Calculated effective hole mass and mean nearest-neighbour distance for crystals of space group Pm

Computed values of the effective hole mass and mean nearest-neighbour distance are given for 7 crystals of space group Pm. We used r2SCAN+rVV10 within VASP 6.6.1. We list the mean atomic mass for reference. It derives from the formula, not from the calculations.

```
crystal       mean atomic mass (u)  hole mass (mₑ)  mean nearest-neighbour distance (Å)
Pb4TeSeS2                      137             0.2                                 2.93
Pb4Bi4Te5Se5                   150             0.3                                 3.02
Ge4TeSeS2                       70             0.4                                 2.50
Ge4TeSe3                        82             0.4                                 2.57
Sn4TeSeS2                       93             0.4                                 2.68
WMo3Se3S5                       72             0.8                                 2.43
Ge3PbS4                         69             1.2                                 2.45
```

The effective hole mass reaches its maximum of 1.2 mₑ for Ge3PbS4. Its minimum, 0.2 mₑ, belongs to Pb4TeSeS2. A larger mean nearest-neighbour distance usually goes with a smaller effective hole mass in this set. Compare Pb4Bi4Te5Se5 with Pb4TeSeS2. The mean nearest-neighbour distance is larger for Pb4Bi4Te5Se5 (3.02 Å against 2.93 Å). The effective hole mass is larger for Pb4Bi4Te5Se5 (0.3 mₑ against 0.2 mₑ). Calculations of this kind do not establish that each crystal can be made. Some of these crystals exist only on paper.